Calculations with PBE+U in VASP were carried out for 13 crystals that contain aluminium, and the resulting formation energy and net spin moment per atom outside the frozen 4f shells are tabulated below.

| crystal | formation energy (eV/atom) | net moment per atom, without frozen 4f (μB) |
|---|---|---|
| Gd2ErAl9Ni6 (P6/mmm) | -0.648 | 0.000 |
| SmEuAl2 (Pbcm) | -0.293 | 1.837 |
| GdHoAl6 (P6_3/mmc) | -0.409 | 0.000 |
| PrEu2Al7Ga4 (Immm) | -0.358 | 0.000 |
| GdHo2AlO6 (Cmc2_1) | -3.852 | 0.700 |
| SmGd3Al4O12 (Pm) | -3.688 | 1.050 |
| PrEu2Zn2Al10 (Imm2) | -0.323 | 0.936 |
| PrEu2AlO5 (Cmc2_1) | -3.381 | 1.556 |
| Nd3GdAl4O12 (Pm) | -3.678 | 0.350 |
| SmEu2Mg4Al7 (Immm) | -0.213 | 0.000 |
| SmEu2Al (Imma) | -0.053 | 0.000 |
| Nd2GdAlCo3 (Cmcm) | -0.222 | 0.883 |
| Tb2AlFeO6 (P2_1/c) | -3.305 | 0.000 |

The formation energy and the net spin moment per atom outside the frozen 4f shells appear to vary independently of each other in this set.